The maximum atomic spin moment and defect formation energy were calculated for 8 point defects in crystals that contain silicon. The method is PBEsol. The program is ABINIT.

| crystal | crystal structure | defect | max. spin moment of an atom (μB) | defect formation energy (eV) |
|---|---|---|---|---|
| Zr3Si3N8 | R3 | Zr vacancy, cell of 27 atoms | 0.3 | 11.1 |
| Si4GeSnN8 | Pm | N vacancy (site 1 of 8), cell of 27 atoms | 0.1 | 2.4 |
| Ba3Si6N4O9 | P3 | N vacancy (site 1 of 2), cell of 43 atoms | 0.1 | 6.2 |
| Si3Sn3N8 | C2 | Sn vacancy (site 2 of 2), cell of 27 atoms | 0.6 | 7.8 |
| Ge2SiN4 | I-42d | Si vacancy, cell of 27 atoms | 0.3 | 10.8 |
| Si5GeN8 | Pm | N vacancy (site 2 of 8), cell of 27 atoms | 0.2 | 5.4 |
| SiGeN2O | P2_1 | Si vacancy, cell of 29 atoms | 0.9 | 13.2 |
| Si3Ge3N8 | P-6 | Ge vacancy, cell of 27 atoms | 0.4 | 9.4 |

The defect formation energy ranges from 2.4 eV for the N vacancy in Si4GeSnN8 to 13.2 eV for the Si vacancy in SiGeN2O. Crystals with a higher defect formation energy mostly have a larger maximum atomic spin moment. The Zr vacancy in Zr3Si3N8 is an exception. Its defect formation energy is higher than that of the Sn vacancy in Si3Sn3N8 (11.1 eV against 7.8 eV). But its maximum atomic spin moment is smaller: 0.3 μB against 0.6 μB.

Defect energies here are for neutral defects. Atoms come from or go to the pure elements.